Calculations with PBE in GPAW give the effective electron mass, effective hole mass and volume per atom of the 9 crystals that contain germanium listed here.

| crystal | structure | electron mass (mₑ) | hole mass (mₑ) | volume per atom (Å³) |
|---|---|---|---|---|
| SiGe | wurtzite | 0.1 | 0.150 | 22.1 |
| SiGe2SnO8 | C2/m | 0.2 | 1.442 | 10.0 |
| SiGe2SnO8 | P2/m | 0.2 | 1.470 | 10.0 |
| GeSnN2 | Ima2 | 0.3 | 0.634 | 14.4 |
| Zn2GeO3 | P3m1 | 0.3 | 1.996 | 13.7 |
| Si9Ge5 | C2 | 0.3 | 0.164 | 21.6 |
| Si2Ge3C5 | Cm | 0.3 | 0.372 | 11.8 |
| Zr3Ge3N8 | R3 | 0.3 | 1.435 | 13.8 |
| MgTi2GeO6 | R3 | 2.5 | 5.708 | 11.3 |

- As a rule, a larger volume per atom goes with a smaller effective hole mass, though the pattern is not strict.
- One counterexample is Zn2GeO3, whose volume per atom of 13.7 Å³ is larger than that of SiGe2SnO8 (C2/m) (10.0 Å³), although its effective hole mass, 1.996 mₑ, is larger than the 1.442 mₑ of SiGe2SnO8 (C2/m).
- A mean volume per atom of 11.2 Å³ is found for the 4 crystals that contain oxygen, against 16.7 Å³ for all other entries.